# Calculated band gaps for crystals that contain chlorine

Logged here are 12 crystals that contain chlorine with their band gaps, computed at the WC level using GPAW 26.7.0. The geometries used here come from an earlier relaxation with PBE. Unlike the other columns, the mean atomic mass is not a computed quantity but follows from the formula.

| crystal | mean atomic mass (u) | band gap (eV) |
|---|---|---|
| NiAgAsCl (R3m) | 69 | 0.0 |
| ZnSiCl6 (R-3) | 38 | 2.1 |
| Cu2SnP2Cl2 (Fmm2) | 54 | 0.0 |
| ZnPbCl6 (R-3) | 61 | 0.8 |
| Hf2Pb2P3Cl3 (P-6m2) | 97 | 0.0 |
| Ag5PS4Cl2 (Amm2) | 64 | 1.2 |
| Na2MnCl4 (Pbam) | 35 | 2.0 |
| ZnSnCl6 (R-3) | 50 | 1.7 |
| Cu2SiP2Cl2 (Fmm2) | 41 | 0.4 |
| Ti2Pb2P3Cl3 (P-6m2) | 71 | 0.0 |
| Cu2GeP2Cl2 (Fmm2) | 48 | 0.0 |
| LiYNCl (R3m) | 36 | 3.4 |

By and large, the band gap falls as the mean atomic mass rises. Crystals whose mean atomic mass is higher tend to have a band gap that is smaller. Ag5PS4Cl2 goes against this: its mean atomic mass is higher than that of Cu2GeP2Cl2 (64 u against 48 u), yet its band gap is larger (1.2 eV against 0.0 eV).